Grüneisen parameter and lattice parameter c of crystals of space group R-3m

The Grüneisen parameter and lattice parameter c tabulated here were calculated for 11 crystals of space group R-3m. The calculations used LDA and were run in VASP 6.6.1.

\begin{tabular}{lrr}
\hline
crystal & Grüneisen parameter at 300 K & c (Å) \\
\hline
Ba2NCl & 1.25 & 22.3868 \\
Ca2AsI & 1.48 & 21.6337 \\
Ca2PI & 1.45 & 21.5836 \\
Sr2NCl & 1.47 & 20.6504 \\
NaYSe2 & 1.40 & 20.2952 \\
NaYS2 & 1.39 & 19.3850 \\
CuScO2 & 0.28 & 16.8303 \\
NaInO2 & 1.44 & 16.0482 \\
NaCoO2 & 1.36 & 15.0912 \\
ZnGeN2 & 2.30 & 14.9233 \\
NaRhO2 & 1.38 & 14.9118 \\
\hline
\end{tabular}

In terms of Grüneisen parameter, ZnGeN2 (2.30) and CuScO2 (0.28) mark the two ends of the range. In this table the Grüneisen parameter and the lattice parameter c vary without any obvious connection to one another.